### Maximum atomic spin moment and defect formation energy in point defects in crystals that contain indium

The table holds the maximum atomic spin moment and defect formation energy of 8 point defects in crystals that contain indium. All values are my own calculations with PBE, run in GPAW.

| crystal | crystal structure | defect | max. spin moment of an atom (μB) | defect formation energy (eV) |
|---|---|---|---|---|
| MnInNi2 | Heusler | Ni vacancy, cell of 31 atoms | 3.55 | 0.447 |
| In2Ni3S2 | R-3m | Ni-on-In antisite (6-fold site), cell of 28 atoms | 0.91 | 2.091 |
| InCuO2 | R-3m | Cu-on-In antisite, −2% biaxial strain in the (0001) plane, cell of 28 atoms | 0.72 | 2.729 |
| In2Si2O7 | C2/m | Si vacancy, cell of 32 atoms | 0.62 | 14.751 |
| AlInO3 | R3c | F interstitial, cell of 41 atoms | 0.13 | 2.194 |
| InAs | zinc blende | As interstitial, cell of 33 atoms | 0.12 | 2.998 |
| In2SbAs | P-4m2 | As interstitial, cell of 33 atoms | 0.11 | 1.823 |
| Ga5In2As7 | Cm | As-on-Ga antisite (site 3 of 5), cell of 28 atoms | 0.01 | 1.740 |

I see no clear relation between the defect formation energy and the maximum atomic spin moment in this table. I get a mean defect formation energy of 6.558 eV for the 3 crystals that contain oxygen and 1.820 eV for the remaining ones. Of all entries, the Si vacancy in In2Si2O7 comes out with the highest defect formation energy (14.751 eV), while the Ni vacancy in MnInNi2 has the lowest (0.447 eV). The defect energies are for neutral defects, with atoms exchanged with the pure elements.